A table of formation energy, Poisson's ratio, Young's modulus and volume per atom for crystals that contain germanium

We calculated the formation energy, Poisson's ratio, Young's modulus and volume per atom of 19 crystals that contain germanium with SevenNet-0, using SevenNet, and collected the results in the table below.

```
crystal              formation energy (eV/atom)  Poisson's ratio  Young's modulus (GPa)  volume per atom (Å³)
SiGeN2O (P2_1)                            -1.14             0.21                  165.3                 13.21
GeTe (rock salt)                          -0.11             0.25                   89.8                 27.11
GeO2 (rutile)                             -1.66             0.25                  288.5                  9.75
Si2GeSnO8 (Pmmm)                          -2.00             0.27                  318.6                  9.64
Li8GePbO8 (Amm2)                          -1.81             0.28                   89.8                 10.72
Hf2SiGeO8 (C2/m)                          -2.76             0.29                  292.1                 10.74
MgGeSnO5 (Amm2)                           -1.90             0.31                  159.5                 12.32
Th2SiGeTe2 (P4/mmm)                       -0.97             0.32                   76.7                 27.10
Ge6TeSe5 (Cm)                             -0.22             0.33                   29.7                 25.27
Cd2SiGeP4 (I-4)                           -0.17             0.35                   57.3                 22.46
LaNi2SiGe (I4mm)                          -0.76             0.36                   97.5                 16.89
Zn3Ga2GeO8 (Cm)                           -1.61             0.36                  130.5                 11.15
ZrHfGe2O8 (Cm)                            -2.51             0.37                  109.1                 13.32
W2MoSi5Ge (Cm)                            -0.40             0.37                  161.9                 13.97
Cs4TiGeCl12 (R-3m)                        -1.72             0.37                    7.2                 33.10
Ni8Si3Ge5 (Pm)                            -0.37             0.39                   89.5                 13.08
Ga2GeS (I-42d)                            -0.31             0.41                   23.1                 22.88
MnNi2Pd3Ge3 (Amm2)                        -0.33             0.42                   58.3                 14.30
CoSiGe (P4/nmm)                           -0.33             0.42                   59.7                 13.95
```

Si2GeSnO8 has the highest Young's modulus in the table, at 318.6 GPa. Cs4TiGeCl12 has the lowest Young's modulus, at 7.2 GPa. On the whole, the Young's modulus drops as the volume per atom rises, though not in every case. Compare W2MoSi5Ge and Li8GePbO8. The volume per atom is 13.97 Å³ for W2MoSi5Ge and 10.72 Å³ for Li8GePbO8, so W2MoSi5Ge has the larger volume per atom. Still, its Young's modulus of 161.9 GPa is higher than the 89.8 GPa of Li8GePbO8. Likewise, GeTe has a larger volume per atom than MnNi2Pd3Ge3, at 27.11 Å³ against 14.30 Å³, and still a higher Young's modulus, at 89.8 GPa against 58.3 GPa. The 8 crystals that contain oxygen have a mean Young's modulus of 194.2 GPa, the rest one of 68.2 GPa. Li8GePbO8 and Hf2SiGeO8 have nearly the same volume per atom (10.72 Å³ and 10.74 Å³) but clearly different Young's modulus (89.8 GPa and 292.1 GPa).